## Elastic constant C13, elastic constant C12 and longitudinal speed of sound of crystals that contain silicon

The table lists the elastic constant C13, elastic constant C12 and longitudinal speed of sound of 12 crystals that contain silicon, calculated with WC in SIESTA 5.4.2. We obtain the mean atomic mass from the formula, not from the calculations.

```
crystal             C13 (GPa)  C12 (GPa)  longitudinal speed of sound (km/s)  mean atomic mass (u)
NbWSi (P-62m)           176.0        173                               6.070                 101.6
NbSi2 (I4/mmm)          103.7        141                               7.986                  49.7
WSi2 (I4/mmm)            95.9        118                               7.031                  80.0
SiC (wurtzite)           52.5        107                              12.110                  20.0
ZnCu2SiS4 (I-4)          81.2         81                               5.921                  43.6
MoSi2 (P6_222)          120.7         76                               8.182                  50.7
Cu2HgSiSe4 (I-42m)       66.9         70                               4.068                  84.0
ZnSiAs2 (I-42d)          63.2         64                               5.511                  60.8
SiGe (P-6m2)             28.3         46                               6.236                  50.4
Cu2HgSiTe4 (I-42m)       45.1         46                               3.538                 108.3
MgSiAs2 (I-42d)          52.4         45                               5.237                  50.6
Li2HgSiSe4 (I-42m)       29.6         42                               3.314                  69.8
```

The table shows a tendency for the elastic constant C13 to increase with the elastic constant C12. WSi2 breaks the pattern relative to MoSi2. Its elastic constant C12 is higher (118 GPa against 76 GPa), and still its elastic constant C13 is lower (95.9 GPa against 120.7 GPa). We split the table: the 3 crystals that contain mercury average 47.2 GPa in elastic constant C13, the others 86.0 GPa. NbWSi has the highest elastic constant C13 in the table, 176.0 GPa, and SiGe the lowest, 28.3 GPa.